The table below lists the band gap and effective hole mass of 8 crystals of three elements, calculated with TPSS in VASP. The relaxation of the structures was carried out with PBE, before the calculations reported here. Keep in mind that the mean atomic mass comes from the formula alone, not from the calculations.

| crystal | structure | mean atomic mass (u) | band gap (eV) | hole mass (mₑ) |
|---|---|---|---|---|
| MgGeN2 | Pna2_1 | 31.2 | 2.60 | 0.5 |
| Zr3HfO8 | Immm | 48.3 | 3.74 | 2.0 |
| NbBiO4 | Cmmm | 61.0 | 1.43 | 0.4 |
| La4Hf3O12 | R-3 | 67.5 | 4.43 | 1.2 |
| ZrHf3S8 | P-4m2 | 73.6 | 0.82 | 0.4 |
| Zn2TeSe | P3m1 | 84.3 | 0.63 | 0.2 |
| Cd3Te2Se | P3m1 | 111.9 | 0.45 | 0.2 |
| CdPb2As2 | Cmc2_1 | 135.3 | 0.44 | 0.3 |

In most cases, the crystal with the larger band gap also has the larger effective hole mass. Compare Zn2TeSe and CdPb2As2: Zn2TeSe has a larger band gap, 0.63 eV against 0.44 eV, and still its effective hole mass of 0.2 mₑ is smaller than the 0.3 mₑ of CdPb2As2. Splitting the table helps here: 3 crystals contain oxygen, with a mean effective hole mass of 1.2 mₑ, while the other crystals average 0.3 mₑ.